**Table of density of states near the Fermi level and change in volume per atom: point defects in crystals that contain tungsten**

We ran r2SCAN calculations in the unnamed code for 12 point defects in crystals that contain tungsten, and the table shows the resulting density of states near the Fermi level and change in volume per atom.

```
crystal    crystal structure                                             defect  DOS within 0.4 eV of the Fermi level (states/eV per atom)  change in volume (%)
WSiC2                    R3m                          B-doped, cell of 28 atoms                                                       0.31                 -2.26
TiWO5                 Pmn2_1                                               5% F                                                       0.10                 -0.78
W2B                   I4/mcm                         Re-doped, cell of 24 atoms                                                       0.51                 -0.40
W                        bcc                         Zn-doped, cell of 32 atoms                                                       0.40                 -0.34
TiAl2W3C2               P3m1                         Mo-doped, cell of 32 atoms                                                       0.42                  0.03
ZrHfTi2W8               P3m1                                           16.7% Nb                                                       0.50                  0.08
TaW2                    Fmmm  4.17% Nb, −1.2% biaxial strain in the (001) plane                                                       0.50                  0.29
TiW7                    Cmmm                                           3.57% Ta                                                       0.55                  0.30
VWN2                    Pmm2                         Ti-doped, cell of 32 atoms                                                       0.41                  0.59
WSi2                  I4/mmm                         Mn-doped, cell of 27 atoms                                                       0.22                  0.82
WN                   WC type                          F-doped, cell of 36 atoms                                                       0.43                  2.51
Zr2W2C3                  R3m                          P-doped, cell of 28 atoms                                                       0.40                  3.32
```

We see no clear connection between density of states near the Fermi level and change in volume per atom across these crystals. At the upper end of the density of states near the Fermi level range is TiW7 with 3.57% Ta, with 0.55 states/eV per atom. At the lower end is TiWO5 with 5% F, with 0.10 states/eV per atom.